## Crystals of three elements and their calculated net spin moment per atom, density of states near the Fermi level and Fermi velocity

For 7 crystals of three elements, the table reports net spin moment per atom, density of states near the Fermi level and Fermi velocity as obtained from calculations with PBE. These calculations were carried out in VASP.

```
crystal            net moment per atom (μB)  DOS within 0.2 eV of the Fermi level (states/eV per atom)  mean Fermi velocity (×10⁵ m/s)
TaCrP2 (P3m1)                          0.35                                                       0.71                            1.75
Fe2CoCu (P2/m)                         1.68                                                       0.86                            2.98
FeCoPd2 (Cm)                           1.37                                                       0.83                            3.08
Fe2NiPt (C2/m)                         1.63                                                       0.86                            3.11
AlCoAg (P3m1)                          0.37                                                       0.75                            3.12
Co2PBr (R3m)                           0.44                                                       0.56                            3.18
Mn2CdHg (Heusler)                      0.00                                                       0.58                            4.11
```

The data show a tendency for the net spin moment per atom and the density of states near the Fermi level to move together. A crystal with a larger net spin moment per atom mostly has a higher density of states near the Fermi level. One exception concerns Co2PBr and TaCrP2. Of the two, Co2PBr has the larger net spin moment per atom, at 0.44 μB compared with 0.35 μB. Its density of states near the Fermi level of 0.56 states/eV per atom is nevertheless lower than the 0.71 states/eV per atom found for TaCrP2. The mean density of states near the Fermi level is 0.85 states/eV per atom over the 3 crystals that contain iron. Over all other crystals it is 0.65 states/eV per atom.